**Maximum shift of a host atom, outward shift of the neighbours and defect formation energy across a set of point defects in crystals that contain phosphorus**

Here we look at 14 point defects in crystals that contain phosphorus. For each one, the maximum shift of a host atom, outward shift of the neighbours and defect formation energy were computed with PBEsol, using VASP, and the results are collected in the table.

| crystal | crystal structure | defect | max. shift of a host atom (Å) | mean outward shift of neighbours (Å) | defect formation energy (eV) |
|---|---|---|---|---|---|
| AlGa7Sb2P6 | Pm | Sb-on-Ga antisite (site 6 of 7), cell of 32 atoms | 0.3 | 0.276 | 2.20 |
| In5Sb2As2P | Cm | Sb-on-As antisite (site 2 of 2), cell of 30 atoms | 0.2 | 0.135 | 0.33 |
| Ga5Sb2As2P | R3m | As-on-Ga antisite (site 3 of 5), cell of 30 atoms | 0.3 | 0.109 | 1.50 |
| Al2Ga3AsP4 | Cm | Ga-on-P antisite (site 3 of 4), cell of 30 atoms | 0.1 | 0.083 | 3.32 |
| Al8Sb3AsP4 | R3m | Al-on-P antisite (site 2 of 2), cell of 32 atoms | 0.2 | 0.074 | 3.37 |
| Al4AsP3 | P-43m | As-on-P antisite, cell of 32 atoms | 0.1 | 0.063 | 0.30 |
| Al2AsP | R3m | P-on-Al antisite (next to 1 As and 3 P), cell of 28 atoms | 0.1 | 0.041 | 2.81 |
| Ga3In3AsP5 | P3m1 | P-on-Ga antisite (site 2 of 3), cell of 36 atoms | 0.2 | 0.002 | 2.30 |
| Au2PbP2 | Cmcm | P vacancy, cell of 29 atoms | 1.6 | -0.007 | 2.31 |
| Al5As2P3 | R3m | P-on-As antisite (site 2 of 2), cell of 30 atoms | 0.1 | -0.062 | -0.31 |
| Al2Ga2PN3 | P3m1 | P vacancy, cell of 31 atoms | 0.3 | -0.151 | 0.07 |
| Cu3PSe4 | Pmn2_1 | P vacancy, cell of 31 atoms | 0.3 | -0.165 | 1.75 |
| CdSnAsP | R3m | P vacancy, cell of 27 atoms | 0.4 | -0.199 | 0.90 |
| Al5SbAs3P | Cm | Al vacancy (next to 1 As, 1 P and 2 Sb), cell of 29 atoms | 0.5 | -0.288 | 2.71 |

The highest defect formation energy belongs to the Al-on-P antisite in Al8Sb3AsP4 (3.37 eV), the lowest to the P-on-As antisite in Al5As2P3 (-0.31 eV). Plotting defect formation energy against outward shift of the neighbours for these crystals would give no clear trend.